Calculated density of states near the Fermi level, distance to the site's neighbours and change in volume per atom of point defects in crystals that contain nitrogen

Listed below are 15 point defects in crystals that contain nitrogen with their density of states near the Fermi level, distance to the site's neighbours and change in volume per atom. All values were calculated with r2SCAN in the unnamed plane-wave code.

```
crystal,crystal structure,defect,DOS within 0.4 eV of the Fermi level (states/eV per atom),mean distance to neighbours (Å),change in volume (%)
W2MoN3,Cm,"V-doped, cell of 36 atoms",0.5,2.156,-0.8
Ti2CN,R-3m,25% O,0.3,2.193,-0.5
HfTi4N5,R-3m,"Ta-doped, cell of 40 atoms",0.4,2.195,-0.5
WMoN2,P3m1,6.25% O,0.4,2.225,0.3
NbMoN2,P3m1,"Ta-doped, cell of 32 atoms",0.3,2.244,0.0
ZrHfN2,C2/m,6.25% C,0.3,2.258,0.5
HfTaN2,Amm2,16.7% Zr,0.3,2.264,0.3
TaNbCN,Pmm2,"O-doped, cell of 32 atoms",0.4,2.272,-0.3
NbN,WC type,"Zr-doped, cell of 36 atoms",0.2,2.273,0.7
ZrHf5CN5,Cm,"O-doped, cell of 48 atoms",0.3,2.363,-0.2
Nb4N5,I4/m,20% P,0.4,2.404,11.4
TiN,rock salt,"Ba-doped, cell of 54 atoms",0.4,2.409,4.1
Zr3HfTiN5,R3m,"Pb-doped, cell of 40 atoms",0.3,2.448,2.5
Zr3HfN4,Imm2,12.5% Cl,0.3,2.489,6.1
Ti3NbAl2N2,P3m1,"Sn-doped, cell of 32 atoms",0.4,2.580,1.9
```

Where the distance to the site's neighbours is larger, the change in volume per atom is mostly larger too. Against this tendency, O-doped ZrHf5CN5 has a larger distance to the site's neighbours than ZrHfN2 with 6.25% C (2.363 Å against 2.258 Å) and still a smaller change in volume per atom (-0.2 % against 0.5 %). Another case of this kind is given by Sn-doped Ti3NbAl2N2 and Nb4N5 with 20% P. The distance to the site's neighbours of Sn-doped Ti3NbAl2N2 is larger, at 2.580 Å against 2.404 Å, but the change in volume per atom of Sn-doped Ti3NbAl2N2 is smaller, with 1.9 % compared with 11.4 % for Nb4N5 with 20% P. Although their distances to the site's neighbours are nearly the same, 2.404 Å for Nb4N5 with 20% P and 2.409 Å for Ba-doped TiN, the two differ clearly in change in volume per atom: 11.4 % for Nb4N5 with 20% P, 4.1 % for Ba-doped TiN. The change in volume per atom is largest for Nb4N5 with 20% P (11.4 %) and smallest for V-doped W2MoN3 (-0.8 %).